This entry collects distance to the site's neighbours, change in volume per atom and substitution energy for 13 cadmium-doped crystals. None of the values is measured: I calculated all of them in SevenNet with SevenNet-l3i5.

```
crystal,crystal structure,defect,mean distance to neighbours (Å),change in volume (%),substitution energy (eV)
Li,R-3m,"Cd-doped, cell of 48 atoms",3.001,-0.89,-0.8
InSb,zinc blende,"Cd-doped, cell of 32 atoms",2.839,-0.27,0.0
Ga4Sb3P,P-43m,"Cd-doped, cell of 32 atoms",2.742,1.20,0.1
GaTlTe2,I4/mcm,"Cd-doped, cell of 32 atoms",2.869,0.75,0.1
SrAlSi,P-6m2,"Cd-doped, cell of 24 atoms",2.549,1.22,0.2
ScAl2,cubic Laves,"Cd-doped, cell of 24 atoms",2.724,1.20,0.5
NaFeAs,P4/nmm,"Cd-doped, cell of 24 atoms",2.962,0.54,0.7
SrCu2Sb2,Cmme,"Cd-doped, cell of 30 atoms",2.786,0.11,0.7
Al4Ga3P7,R3m,"Cd-doped, cell of 42 atoms",2.551,0.88,1.0
Al13Os4,C2/m,"Cd-doped, cell of 34 atoms",2.843,1.23,1.3
V3Al,Pm-3n,"Cd-doped, cell of 32 atoms",2.779,1.37,1.5
MnB2,P6/mmm,"Cd-doped, cell of 24 atoms",2.472,7.32,3.9
AlF3,Cmcm,"Cd-doped, cell of 24 atoms",2.191,8.99,8.0
```

A larger change in volume per atom mostly goes with a higher substitution energy in this table. Cd-doped Ga4Sb3P has a larger change in volume per atom than Cd-doped SrCu2Sb2 (1.20 % against 0.11 %), yet its substitution energy is lower: 0.1 eV against 0.7 eV. Likewise, Cd-doped SrAlSi runs against the tendency when set beside Cd-doped Al4Ga3P7: its change in volume per atom is larger (1.22 % against 0.88 %), while its substitution energy is lower (0.2 eV against 1.0 eV). No crystal here exceeds the substitution energy of Cd-doped AlF3, which is 8.0 eV, and none falls below that of Cd-doped Li, which is -0.8 eV. The defects are neutral, and their energies are for atoms exchanged with the pure elements.